Listed below are 14 crystals of three elements and their effective electron mass and minimum direct gap, each computed in VASP 6.6.1 with optB86b-vdW. The geometries were taken from an earlier relaxation with r2SCAN.

```
crystal             electron mass (mₑ)  minimum direct gap (eV)
LiAsO3 (R-3)                       0.5                    4.178
MgB2H8 (P4_2nm)                    0.6                    5.391
Zn5Te2Se3 (R3m)                    0.1                    0.468
NaLiO2 (P6_3/mmc)                  1.2                    2.316
Zn5TeS4 (I-4m2)                    0.1                    1.157
BaTiO3 (P4mm)                      0.6                    2.232
HfSiO4 (R-3m)                      0.9                    1.737
ScIn3O6 (Cm)                       0.3                    2.012
In2TeS2 (I4_1md)                   0.2                    1.554
NaLiSe2 (P6_3/mmc)                 0.3                    0.544
Si5GeC6 (P3m1)                     0.4                    3.147
Ga2TeS2 (I4_1md)                   0.4                    2.183
RbHO (Cmcm)                        0.4                    3.246
WPbO4 (P2_13)                      3.2                    4.459
```

The mean effective electron mass is 1.0 mₑ among the 7 crystals that contain oxygen and 0.3 mₑ among those that do not. In general, the minimum direct gap is larger where the effective electron mass is larger. This does not hold for HfSiO4 compared with Si5GeC6. With a larger effective electron mass, 0.9 mₑ versus 0.4 mₑ, HfSiO4 nonetheless has a smaller minimum direct gap, 1.737 eV versus 3.147 eV.